Computed effective electron mass and effective hole mass: crystals that contain sulfur

TPSS calculations in VASP give the effective electron mass and effective hole mass shown below for 6 crystals that contain sulfur.

```
crystal       structure  electron mass (mₑ)  hole mass (mₑ)
Zn2CdS3            P3m1                 0.2             0.5
Al2TeS2          I4_1md                 0.5             1.8
Li3NbTe2S2         Cmm2                 1.6             1.3
ZnS         zinc blende                 0.2             0.4
CdS         zinc blende                 0.1             0.3
FeS2               Pnnm                 1.6             0.8
```

A larger effective hole mass mostly goes with a larger effective electron mass. An exception: Al2TeS2 has the larger effective hole mass (1.8 mₑ against 0.8 mₑ for FeS2) but a smaller effective electron mass (0.5 mₑ against 1.6 mₑ).